### Point defects in crystals that contain aluminium: calculated maximum atomic spin moment and gap between filled and empty levels

The table below gives maximum atomic spin moment and gap between filled and empty levels for 14 point defects in crystals that contain aluminium. All values were obtained from PBEsol calculations carried out in the unnamed plane-wave code.

\begin{tabular}{lrrrr}
\hline
crystal & crystal structure & defect & max. spin moment of an atom (μB) & gap between filled and empty levels (eV) \\
\hline
AlN & wurtzite & Ni-doped, cell of 72 atoms & 1.610 & 0.87 \\
Mn4Al11 & P-1 & Zn-doped, cell of 30 atoms & 1.279 & 0.00 \\
Na7Al3O8 & P-1 & Al vacancy (site 3 of 3), cell of 35 atoms & 0.801 & 0.00 \\
AlGa2InO6 & Cm & Ga vacancy (6-fold site), cell of 29 atoms & 0.534 & 0.03 \\
ScAl3O6 & Cm & Al vacancy (site 2 of 3), cell of 29 atoms & 0.505 & 0.00 \\
TaNbAl2N4O2 & P1 & C-doped, cell of 30 atoms & 0.349 & 0.57 \\
AlAsN2O & Cc & Hg-doped, cell of 30 atoms & 0.235 & 0.22 \\
TiAl2O5 & Cmcm & Zn-doped, cell of 48 atoms & 0.208 & 0.10 \\
Al2SeS & – & Bi-doped, sheet, cell of 32 atoms & 0.192 & 0.26 \\
Al2O3 & R3m & Pb-doped, cell of 35 atoms & 0.151 & 0.00 \\
BaAl2O4 & P6\_322 & Zn-doped, cell of 42 atoms & 0.138 & 0.00 \\
AlGaP2Se8 & C2 & 12.5\% Cl & 0.135 & 0.12 \\
YAlO3 & R32 & Zn-doped, cell of 40 atoms & 0.082 & 0.00 \\
AlGa2N3 & Imm2 & N vacancy (next to 1 Al and 3 Ga), cell of 29 atoms & 0.054 & 0.04 \\
\hline
\end{tabular}

The 4 crystals that contain nitrogen have a mean gap between filled and empty levels of 0.42 eV, the others one of 0.05 eV. The maximum atomic spin moment does not follow the gap between filled and empty levels in any evident way here.